Density of states near the Fermi level and Fermi velocity of crystals that contain tin

The density of states near the Fermi level and Fermi velocity in this table come from PBE calculations in GPAW 26.7.0 and cover 15 crystals that contain tin. The mean atomic mass column comes from the chemical formula alone.

\begin{tabular}{lrrr}
\hline
crystal & DOS within 0.2 eV of the Fermi level (states/eV per atom) & mean Fermi velocity (×10⁵ m/s) & mean atomic mass (u) \\
\hline
CdSnSeS (P4/mmm) & 0.18 & 7.39 & 86 \\
CdSnTe2 (R-3m) & 0.25 & 5.77 & 122 \\
LiMgPdSn (F-43m) & 0.28 & 9.61 & 64 \\
HgSnBi2 (R3m) & 0.28 & 5.15 & 184 \\
Ag2AuSn (Heusler) & 0.30 & 10.78 & 133 \\
Li2AgSn (Heusler) & 0.30 & 10.41 & 60 \\
HgSnTeSe (P4/mmm) & 0.38 & 6.31 & 131 \\
CuAgSnBi (P3m1) & 0.40 & 8.24 & 125 \\
CuSn2 (I4/mmm) & 0.42 & 9.53 & 100 \\
LaAu2Sn (Heusler) & 0.42 & 8.40 & 163 \\
ZnSnBiSb (R3m) & 0.50 & 8.41 & 129 \\
AlSn2 (I4/mmm) & 0.57 & 10.85 & 88 \\
VTlSnC (P3m1) & 0.63 & 2.45 & 97 \\
HfSiSnC (Pmm2) & 0.72 & 3.19 & 84 \\
V2GeSn (P3m1) & 1.14 & 2.98 & 73 \\
\hline
\end{tabular}

Of all entries, AlSn2 has the highest Fermi velocity, at 10.85 ×10⁵ m/s, and VTlSnC has the lowest, at 2.45 ×10⁵ m/s. I looked for a link between density of states near the Fermi level and Fermi velocity here and did not find a clear one. For the crystals that contain silver, 3 in all, the Fermi velocity averages 9.81 ×10⁵ m/s. For the remaining ones it averages 6.67 ×10⁵ m/s.